## Mean nearest-neighbour distance, longitudinal speed of sound and shear modulus of crystals that contain magnesium

The table below lists the mean nearest-neighbour distance, longitudinal speed of sound and shear modulus of 8 crystals that contain magnesium, all calculated with PBEsol in VASP.

| crystal | mean nearest-neighbour distance (Å) | longitudinal speed of sound (km/s) | shear modulus (GPa) |
|---|---|---|---|
| MgTiB4 (Pmmm) | 1.96 | 11.294 | 192 |
| MgZnO2 (P4/nmm) | 2.11 | 7.528 | 94 |
| MgCd3O4 (Pm-3m) | 2.31 | 5.626 | 58 |
| BaMgO2 (P4/mmm) | 2.52 | 5.699 | 49 |
| MgSiP2 (I-42d) | 2.32 | 7.186 | 32 |
| LaMg3 (Fm-3m) | 3.22 | 4.721 | 28 |
| MgCd (R-3m) | 3.02 | 3.594 | 16 |
| MgMn3Te4 (P-43m) | 2.72 | 3.486 | 11 |

Of all the crystals in the table, MgTiB4 has the highest shear modulus (192 GPa) and MgMn3Te4 the lowest (11 GPa). In general, the shear modulus and the longitudinal speed of sound go up together, although not in every case. This does not hold for MgCd3O4 and MgSiP2, though: the shear modulus of MgCd3O4 is higher (58 GPa compared with 32 GPa), yet its longitudinal speed of sound is lower than that of MgSiP2 (5.626 km/s compared with 7.186 km/s).